### Worked example: distance to the site's neighbours, change in volume per atom and substitution energy of point defects in crystals that contain tin

For this exercise we take 11 point defects in crystals that contain tin and tabulate their distance to the site's neighbours, change in volume per atom and substitution energy, values that were calculated with r2SCAN using VASP 6.6.1.

| crystal | crystal structure | defect | mean distance to neighbours (Å) | change in volume (%) | substitution energy (eV) |
|---|---|---|---|---|---|
| Si11Sn | P3m1 | P-doped, cell of 48 atoms | 2.36 | -0.524 | 0.30 |
| Zn4GeSnO8 | F-43m | Al-doped, cell of 28 atoms | 1.94 | -0.411 | -2.79 |
| Nb3Sn | Pm-3n | Si-doped, cell of 32 atoms | 2.85 | -1.333 | -0.75 |
| ZrHf2SnO8 | Pmmm | Y-doped, cell of 24 atoms | 2.22 | 3.002 | 3.35 |
| Si4Ge2SnC3 | P3m1 | As-doped, cell of 30 atoms | 2.31 | 5.066 | 1.31 |
| ZrHfSn2S8 | C2/m | Se-doped, cell of 24 atoms | 2.71 | 0.809 | 0.29 |
| AgSn2 | fluorite | Al-doped, cell of 24 atoms | 2.77 | -1.621 | 0.11 |
| Si2Ge3Sn | Pmn2_1 | Al-doped, cell of 24 atoms | 2.46 | 0.874 | 0.12 |
| SnSeS | I4_1md | In-doped, cell of 24 atoms | 2.70 | -0.207 | 0.38 |
| Ti3Sn | P6_3/mmc | Cd-doped, cell of 24 atoms | 2.94 | -0.080 | 1.31 |
| ZrPdSn | half-Heusler | In-doped, cell of 24 atoms | 2.77 | 0.246 | 0.94 |

The substitution energy and the change in volume per atom tend to rise together: where the substitution energy is higher, the change in volume per atom is usually larger too. One exception is In-doped SnSeS compared with Al-doped Si2Ge3Sn. Its substitution energy of 0.38 eV exceeds the 0.12 eV of Al-doped Si2Ge3Sn, while its change in volume per atom of -0.207 % is smaller than the 0.874 % of Al-doped Si2Ge3Sn. Likewise, Al-doped AgSn2 has a higher substitution energy than Al-doped Zn4GeSnO8 (0.11 eV versus -2.79 eV), but its change in volume per atom is smaller, with -1.621 % for Al-doped AgSn2 compared with -0.411 % for Al-doped Zn4GeSnO8. Averaging the substitution energy over the 3 crystals that contain zirconium gives 1.53 eV, compared with 0.00 eV for the rest. The substitution energy is highest for Y-doped ZrHf2SnO8, at 3.35 eV, and lowest for Al-doped Zn4GeSnO8, at -2.79 eV.

The defect energies are for neutral defects, with atoms exchanged with the pure elements.